The table below lists the band gap and effective electron mass of 8 crystals that contain hydrogen, calculated with PBEsol in Quantum ESPRESSO. The atomic positions and cell shapes had already been relaxed with PBE, not with the method used for these calculations.

| crystal | band gap (eV) | electron mass (mₑ) |
|---|---|---|
| Li2PtH4 (I4/mmm) | 1.800 | 0.360 |
| KPH2 (P2_1/m) | 1.966 | 0.363 |
| K2PH4N (Pm) | 2.005 | 0.425 |
| KH2N (P2_1/m) | 1.973 | 0.442 |
| NaLiPtH4 (I-4m2) | 2.093 | 0.542 |
| Na2PtH4 (I4/mmm) | 2.063 | 0.547 |
| AsH4F (P6_3mc) | 4.983 | 0.593 |
| H4NF (P6_3mc) | 6.075 | 0.634 |

- Where the effective electron mass is larger, the band gap is usually larger too.
- The trend has exceptions. KH2N has a larger effective electron mass than K2PH4N (0.442 mₑ against 0.425 mₑ), yet its band gap, 1.973 eV, is smaller than that of K2PH4N, 2.005 eV.
- The largest band gap in the table, 6.075 eV, is found for H4NF. At the other end, Li2PtH4 has the smallest band gap, 1.800 eV.
- Among the crystals that contain potassium, 3 in number, the mean band gap is 1.981 eV, against 3.403 eV among the others.